## Calculated volume per atom and Young's modulus for crystals of space group Pm

Here are calculated volume per atom and Young's modulus for 12 crystals of space group Pm. The calculations were done with SevenNet-l3i5 in SevenNet.

\begin{tabular}{lrr}
\hline
crystal & volume per atom (Å³) & Young's modulus (GPa) \\
\hline
Mg5Zn3Cd2Te10 & 33.44 & 36.55 \\
Al2Ga3InP6 & 21.67 & 98.59 \\
La2YAlO6 & 17.22 & 73.69 \\
Zr4PdPt3Si4 & 16.64 & 159.28 \\
Ta3Al3N8 & 13.59 & 110.33 \\
Ge5SnN8 & 13.41 & 159.66 \\
NbSi5SnC5 & 13.37 & 137.90 \\
Ni3PdSi3Ge & 13.24 & 112.39 \\
Ni6Ir2Si7Ge & 12.99 & 138.68 \\
Ti2TaNbO8 & 11.54 & 204.98 \\
Mg3Al2Si3N8 & 10.85 & 237.32 \\
Fe3CoB4 & 7.96 & 254.83 \\
\hline
\end{tabular}

Volume per atom ranges from 7.96 Å³ for Fe3CoB4 up to 33.44 Å³ for Mg5Zn3Cd2Te10. I see a general tendency for a higher Young's modulus to go with a smaller volume per atom. One exception is Zr4PdPt3Si4: its Young's modulus is higher than that of Ni3PdSi3Ge (159.28 GPa against 112.39 GPa), yet its volume per atom is larger (16.64 Å³ against 13.24 Å³).